Table of minimum optical phonon frequency, mean nearest-neighbour distance and minimum direct gap for crystals of space group P3_221

The table below lists the minimum optical phonon frequency, mean nearest-neighbour distance and minimum direct gap of 7 crystals of space group P3_221, all calculated with PBEsol in the unnamed code.

```
crystal  min. optical phonon at Γ (cm⁻¹)  mean nearest-neighbour distance (Å)  minimum direct gap (eV)
HgTe                                  22                               2.7365                    0.551
HgSe                                  26                               2.5383                    0.669
HgS                                   31                               2.3852                    1.279
SiSe2                                 32                               2.3007                    1.604
HgO                                   36                               2.0275                    1.559
SiS2                                  58                               2.1439                    2.414
SiO2                                 119                               1.6194                    6.013
```

- The largest mean nearest-neighbour distance in the table belongs to HgTe (2.7365 Å), and the smallest to SiO2 (1.6194 Å).
- Crystals with a larger mean nearest-neighbour distance mostly have a lower minimum optical phonon frequency, although the trend is not strict.
- SiS2 and HgO break the pattern: SiS2 has the larger mean nearest-neighbour distance of the two (2.1439 Å versus 2.0275 Å), and still its minimum optical phonon frequency (58 cm⁻¹) is higher than that of HgO (36 cm⁻¹).
- A clean trend appears in the series HgO 2.0275 Å, HgS 2.3852 Å, HgSe 2.5383 Å, HgTe 2.7365 Å: as one element is exchanged for the next one down its group, the mean nearest-neighbour distance goes up at each step.